Below are volume per atom and Debye temperature of 8 crystals of space group Imm2. They come from PET-MAD-S 1.6 calculations run in UPET 0.3.1.

```
crystal        volume per atom (Å³)  elastic Debye temperature (K)
Mg3Te2Se                      31.08                         214.81
Ba4LiAuPt2As4                 26.46                         222.00
In3As2P                       27.48                         243.23
AlGa2Sb2As                    26.88                         284.90
AlGa3InAs5                    23.92                         310.52
ScHfW2Mo2                     18.20                         328.74
AlIn2AsN2                     17.26                         362.24
Al5As4P                       22.43                         406.07
```

For the Debye temperature, Mg3Te2Se marks the low end of the table and Al5As4P the high end. Where the Debye temperature is higher, the volume per atom is usually smaller. One exception involves In3As2P and Ba4LiAuPt2As4. Of the two, In3As2P has the higher Debye temperature, 243.23 K to 222.00 K. Its volume per atom, at 27.48 Å³, is larger than the 26.46 Å³ of Ba4LiAuPt2As4. The mean Debye temperature is 340.93 K among the 4 crystals that contain aluminium. It is 252.19 K among the others.